**Computed lattice parameter a and net spin moment per atom of crystals of space group I-43m that contain oxygen**

We calculate the lattice parameter a and net spin moment per atom of 7 crystals of space group I-43m that contain oxygen with PBE+U, using VASP, and collect the results in the table below.

```
crystal      a (Å)  net moment per atom (μB)
Mn3Cr4O6F6    8.41                     1.421
Mn3Al4O6F6    8.41                     0.788
Sr4TiCr6O16  10.07                     0.593
Sr4V6O13      9.56                     0.522
Mn3Sb4O6F6    8.55                     0.263
Co4B6O13      7.54                     0.000
CrTl3O3      11.50                     0.000
```

Among the crystals, CrTl3O3 reaches the largest lattice parameter a with 11.50 Å, while Co4B6O13 shows the smallest lattice parameter a with 7.54 Å. We find no clear connection between the lattice parameter a and the net spin moment per atom here. The lattice parameter a barely separates Mn3Cr4O6F6 (8.41 Å) from Mn3Sb4O6F6 (8.55 Å), while the net spin moment per atom does: 1.421 μB against 0.263 μB. Averaging over the 3 crystals that contain chromium, we obtain a lattice parameter a of 9.99 Å. The remaining crystals average 8.52 Å.